The following values are calculated, not measured: change in volume per atom and distance to the site's neighbours for 7 point defects in crystals that contain selenium, obtained with SevenNet-l3i5 in SevenNet 0.13.0.

```
crystal   crystal structure                      defect  change in volume (%)  mean distance to neighbours (Å)
Ca4Te3Se              Pm-3m                    12.5% Bi                 1.221                           3.2071
Pb2SeS                 R-3m  As-doped, cell of 28 atoms                −0.681                           3.0269
InAgSe2               I-42d  Pb-doped, cell of 32 atoms                 3.180                           2.9590
InTlSe2              I4/mcm  Sn-doped, cell of 32 atoms                 0.672                           2.6076
BeSe            zinc blende  Te-doped, cell of 54 atoms                 0.967                           2.4160
ZnSe               wurtzite   S-doped, cell of 36 atoms                −0.821                           2.3876
Zr2SeO3                Pmm2  Nb-doped, cell of 24 atoms                −1.052                           2.0870
```

As a rule, though not without exceptions, a larger change in volume per atom goes together with a larger distance to the site's neighbours in this table. An exception is Te-doped BeSe: its change in volume per atom (0.967 %) is larger than that of As-doped Pb2SeS (−0.681 %), yet its distance to the site's neighbours (2.4160 Å) is smaller than that of As-doped Pb2SeS (3.0269 Å).